The Fermi velocities of 15 crystals that contain indium were calculated with PBEsol in Elk 10.4.9, and the results are collected in the following table. The mean atomic mass listed in the table is obtained from the formula and does not depend on the calculations.

```
crystal     structure  mean Fermi velocity (×10⁵ m/s)  mean atomic mass (u)
YIn3       Cu3Au type                             6.4                   108
InSi            I-4m2                            10.4                    71
InAg3      Cu3Au type                            12.2                   110
TiInAu2       Heusler                             3.9                   139
LiIn2Ir       Heusler                             9.0                   107
InBSbP           Pmm2                             6.9                    70
In2Au    antifluorite                            11.4                   142
LiIn2Rh       Heusler                             9.1                    85
LaIn        CsCl type                             3.3                   127
Li2InCd         F-43m                            11.0                    60
InGe        CsCl type                            12.4                    94
MgInNi2       Heusler                             5.7                    64
InAu2          I4/mmm                            11.0                   170
MgIn2          I4/mmm                            11.0                    85
Li2InPt         F-43m                             8.8                    81
```

No crystal in the table exceeds the Fermi velocity of InGe (12.4 ×10⁵ m/s), and none falls below that of LaIn (3.3 ×10⁵ m/s). The Fermi velocity shows no systematic dependence on the mean atomic mass for these crystals. A similar mean atomic mass does not imply a similar Fermi velocity: YIn3 and InAg3 agree closely in mean atomic mass (108 u and 110 u), yet their Fermi velocities are 6.4 ×10⁵ m/s and 12.2 ×10⁵ m/s.